Minimum direct gap, volume per atom and effective electron mass of crystals that contain selenium

The table holds calculated minimum direct gap, volume per atom and effective electron mass for 11 crystals that contain selenium. The method was PBEsol, and the program was Quantum ESPRESSO.

| crystal | structure | minimum direct gap (eV) | volume per atom (Å³) | electron mass (mₑ) |
|---|---|---|---|---|
| Li2H2SeO5 | P2_1 | 4.2 | 11.2 | 0.8 |
| BeSe | zinc blende | 4.3 | 16.9 | 0.3 |
| LaCuSeO | P4/nmm | 1.4 | 17.4 | 0.5 |
| NaSbSeO | R3m | 1.8 | 19.1 | 0.3 |
| Zn5Se4S | R3m | 1.3 | 21.7 | 0.1 |
| NbCu3Te3Se | R3m | 1.4 | 24.4 | 1.0 |
| MgZn2CdSe4 | Pm | 1.1 | 24.7 | 0.1 |
| SrLi4Se2Br2 | P4/mmm | 2.6 | 24.9 | 0.7 |
| MgHgSe2 | P-4m2 | 0.5 | 27.4 | 0.1 |
| Cd6Te5Se | P3m1 | 0.4 | 33.3 | 0.1 |
| Cd2PbTe2Se | Cm | 0.9 | 34.3 | 0.3 |

Crystals with a larger minimum direct gap mostly have a smaller volume per atom. Not every pair follows the trend. Take SrLi4Se2Br2 and Zn5Se4S, with a minimum direct gap of 2.6 eV and 1.3 eV. The volume per atom values are 24.9 Å³ and 21.7 Å³. So the volume per atom of SrLi4Se2Br2 is larger, against the trend.

The volume per atom ranges from 11.2 Å³ for Li2H2SeO5 to 34.3 Å³ for Cd2PbTe2Se. The mean volume per atom is 30.8 Å³ for the 3 crystals that contain cadmium. For the others it is 20.4 Å³.